**Crystals that contain antimony and their density and volume per atom**

The density and volume per atom given below for 13 crystals that contain antimony were obtained from MACE-MPA-0 calculations performed with MACE 0.3.16. The mean atomic mass requires no calculation, being determined by the composition of each crystal.

```
crystal      structure  density (g/cm³)  volume per atom (Å³)  mean atomic mass (u)
Al3In2SbAs4        R3m            4.525                  26.9                  73.2
Ga3Sb2As        Cmc2_1            5.270                  27.7                  87.9
TmSb         rock salt            8.339                  28.9                 145.3
GaInSbAs          P3m1            5.244                  30.2                  95.3
Ba2TiMnSb4       I-4m2            5.779                  31.0                 108.1
In3Sb2As        Cmc2_1            5.423                  33.8                 110.5
AlGa4In3Sb8       P3m1            5.257                  32.1                 101.5
KSb2              C2/m            3.978                  39.3                  94.2
CuAgSb2S4       Pmn2_1            4.881                  23.1                  67.9
Al2InSb2As       I-4m2            4.608                  29.3                  81.2
Ga3InSb4          Pmm2            5.379                  31.3                 101.4
Rb3Sb         P6_3/mmc            3.126                  50.2                  94.5
K4TaSbO6            P3            4.290                  17.9                  46.3
```

The density ranges from 3.126 g/cm³ for Rb3Sb to 8.339 g/cm³ for TmSb. There is a broad tendency for the density to increase with the mean atomic mass: entries with a higher mean atomic mass mostly show a higher density. A comparison of Rb3Sb and CuAgSb2S4 runs against this tendency. Rb3Sb has the higher mean atomic mass of the two (94.5 u against 67.9 u), while its density (3.126 g/cm³) is lower than that of CuAgSb2S4 (4.881 g/cm³). Because density equals the mean atomic mass divided by the volume per atom, the larger volume per atom of Rb3Sb (50.2 Å³, compared with 23.1 Å³ for CuAgSb2S4) makes it the less dense of the two, even though its atoms are heavier. GaInSbAs (95.3 u) and Rb3Sb (94.5 u) differ little in mean atomic mass. Their densities, 5.244 g/cm³ and 3.126 g/cm³, are however clearly distinct.